**Band gaps for crystals of two elements**

Below are band gaps for 8 crystals of two elements. The values were computed with rSCAN, using VASP 6.6.1. The calculations use structures relaxed earlier with PBEsol. The mean atomic mass is not a calculated result. It follows from the formula.

```
crystal	mean atomic mass (u)	band gap (eV)
MgS (wurtzite)	28	4.1
Ga2O3 (R-3c)	37	3.4
Si7Sn (Cm)	39	0.3
SrP (P-62m)	59	0.8
AgCl (rock salt)	72	1.4
PdRu (P4/mmm)	104	0.0
NaPb (P4/mmm)	115	0.0
CuPt (P4/mmm)	129	0.0
```

As a tendency, mean atomic mass is lower in crystals whose band gap is larger. One exception: AgCl, with band gap 1.4 eV, has a mean atomic mass of 72 u, while Si7Sn, with band gap 0.3 eV, has 39 u. So AgCl has the larger band gap but its mean atomic mass is higher.